### Density of states near the Fermi level and Fermi velocity across crystals of two elements

We calculated the density of states near the Fermi level and Fermi velocity of 12 crystals of two elements with WC, using PySCF 2.15.1, and collect the values below. All crystals entered the calculations in structures previously relaxed with PBEsol. The mean atomic mass listed here is derived from the formula rather than calculated.

| crystal | structure | mean atomic mass (u) | DOS within 0.2 eV of the Fermi level (states/eV per atom) | mean Fermi velocity (×10⁵ m/s) |
|---|---|---|---|---|
| LuY | CsCl type | 132 | 2.058 | 2.72 |
| MoP | zinc blende | 63 | 1.074 | 2.75 |
| HfCu | CsCl type | 121 | 1.236 | 2.86 |
| LuY | WC type | 132 | 1.754 | 2.88 |
| ZrCu | CsCl type | 77 | 1.323 | 3.13 |
| LiPd3 | Cu3Au type | 82 | 0.856 | 3.48 |
| CuIr | P4/mmm | 128 | 1.464 | 3.57 |
| TiCu | P4/mmm | 56 | 1.112 | 4.13 |
| HfRh3 | Cu3Au type | 122 | 0.845 | 4.42 |
| ScCu | CsCl type | 54 | 0.668 | 4.96 |
| TaCu | R-3m | 122 | 0.756 | 5.48 |
| MoP | WC type | 63 | 0.375 | 6.44 |

The density of states near the Fermi level spans from 0.375 states/eV per atom for MoP (WC type) to 2.058 states/eV per atom for LuY (CsCl type). The table shows a tendency for the Fermi velocity to drop as the density of states near the Fermi level rises. CuIr and MoP (zinc blende) go against this tendency. CuIr has the higher density of states near the Fermi level (1.464 states/eV per atom against 1.074 states/eV per atom), yet its Fermi velocity, 3.57 ×10⁵ m/s, is higher than that of MoP (zinc blende), 2.75 ×10⁵ m/s.